Table of maximum zone-centre phonon frequency without LO shift and mean nearest-neighbour distance for crystals that contain oxygen

Calculated maximum zone-centre phonon frequency without LO shift and mean nearest-neighbour distance (method PBE+D3(BJ), code SIESTA 5.4.2) are tabulated for 14 crystals that contain oxygen.

| crystal | max. phonon at Γ, no LO shift (cm⁻¹) | mean nearest-neighbour distance (Å) |
|---|---|---|
| CaO (rock salt) | 287 | 2.40 |
| SnPbO2 (P4/nmm) | 474 | 2.32 |
| BaSnO3 (cubic perovskite) | 597 | 2.27 |
| CdSnO3 (R32) | 605 | 2.14 |
| Mg3ZnO4 (Pm-3m) | 521 | 2.12 |
| SnO2 (P4_2/mnm) | 712 | 2.10 |
| ZnSnO2 (P4mm) | 514 | 2.09 |
| ZnCdO2 (Pmc2_1) | 542 | 2.04 |
| AlIn3O6 (R3) | 619 | 2.01 |
| AlGaIn2O6 (P-6m2) | 727 | 1.98 |
| InCuO2 (P6_3/mmc) | 697 | 1.94 |
| ZnAl2SnO6 (P-3m1) | 841 | 1.91 |
| AlGaO3 (R-3c) | 712 | 1.86 |
| Mg2SiO4 (spinel) | 794 | 1.79 |

ZnAl2SnO6 has the highest maximum zone-centre phonon frequency without LO shift in the table (841 cm⁻¹), and CaO has the lowest maximum zone-centre phonon frequency without LO shift (287 cm⁻¹). Across the table, the mean nearest-neighbour distance largely falls as the maximum zone-centre phonon frequency without LO shift rises. BaSnO3 has a higher maximum zone-centre phonon frequency without LO shift than ZnSnO2, 597 cm⁻¹ against 514 cm⁻¹, but a larger mean nearest-neighbour distance, 2.27 Å against 2.09 Å. This runs against the trend.